### The distance to the site's neighbours and change in volume per atom of lead-doped crystals

For 13 lead-doped crystals, the distance to the site's neighbours and change in volume per atom were calculated with PBEsol using GPAW, and the results are given in the following table.

```
crystal     crystal structure                      defect  mean distance to neighbours (Å)  change in volume (%)
HfTi2TaSi8                 Pm  Pb-doped, cell of 24 atoms                            2.882                   6.2
Al5Cu                   P-3m1  Pb-doped, cell of 24 atoms                            2.892                   4.2
KGa3                     F222  Pb-doped, cell of 24 atoms                            2.917                   3.7
AlGaInAs3                  Pm  Pb-doped, cell of 24 atoms                            2.734                   3.6
NaScO2                   R-3m  Pb-doped, cell of 28 atoms                            2.321                   3.6
GeSn                     P3m1  Pb-doped, cell of 24 atoms                            2.821                   2.5
InCuO2               P6_3/mmc  Pb-doped, cell of 32 atoms                            2.318                   2.4
CsCuO                    Cmcm  Pb-doped, cell of 36 atoms                            2.245                   2.4
SiGe                   P6_3mc  Pb-doped, cell of 32 atoms                            2.585                   1.9
Rb3InS3                  C2/m  Pb-doped, cell of 28 atoms                            2.642                   1.9
Al2InAsP2                P3m1  Pb-doped, cell of 24 atoms                            2.664                   1.7
NbAlRu2               Heusler  Pb-doped, cell of 32 atoms                            2.734                   1.6
InBi              zinc blende  Pb-doped, cell of 32 atoms                            3.017                   1.1
```

Across these crystals, the distance to the site's neighbours varied without any evident pattern with respect to the change in volume per atom.